**Films that contain lithium, with density of states near the Fermi level, mean nearest-neighbour distance and work function**

For each of 18 films that contain lithium, density of states near the Fermi level, mean nearest-neighbour distance and work function are given. These were obtained with PBEsol, run in VASP.

```
crystal           crystal structure                     film  DOS within 0.2 eV of the Fermi level (states/eV per atom)  mean nearest-neighbour distance (Å)  work function (eV)
LiTiO2(001)                I4_1/amd                    6.3 Å                                                      0.250                                1.994                 2.4
LiMoO2(11-20)                  R-3m                    8.3 Å                                                      0.322                                2.006                 3.3
Li2GaIr(110)                  F-43m                    6.3 Å                                                      0.238                                2.494                 3.8
LiAu(0001)                        –  10 Å, Au at the surface                                                      0.338                                2.584                 4.6
LiZn(110)                 CsCl type                   10.7 Å                                                      0.374                                2.604                 3.6
LiZn3(0001)                P6_3/mmc                    4.3 Å                                                      0.389                                2.633                 3.8
Li3Al2Ga2In(110)                  –   9 Å, In at the surface                                                      0.222                                2.676                 3.9
Li2AgSn2(001)              I4_1/amd                   19.8 Å                                                      0.382                                2.722                 4.0
LiAgAu(0001)                      –  14 Å, Li at the surface                                                      0.365                                2.739                 3.7
Li2InAu(100)                      –   7 Å, Li at the surface                                                      0.493                                2.767                 3.5
LiLu2Pt(110)                Heusler                    4.8 Å                                                      1.126                                2.781                 3.4
LiHg(110)                 CsCl type                    9.2 Å                                                      0.374                                2.802                 3.6
LiIn4Au(110)                      –   9 Å, Li at the surface                                                      0.496                                2.860                 3.7
LiMg(110)                 CsCl type                   14.5 Å                                                      0.507                                2.936                 3.7
Na2LiTe3(100)                  Cmcm                    7.0 Å                                                      0.326                                2.971                 3.5
Li5Sc2(110)                       –  11 Å, Sc at the surface                                                      1.207                                3.024                 3.1
Li2Mg(0001)                       –  15 Å, Mg at the surface                                                      0.528                                3.057                 3.9
LiBi2(010)                     Cmcm                   22.9 Å                                                      0.366                                3.143                 4.0
```

Of all entries, LiAu(0001) has the largest work function (4.6 eV) and LiTiO2(001) the smallest (2.4 eV). The work function and the density of states near the Fermi level appear unrelated here.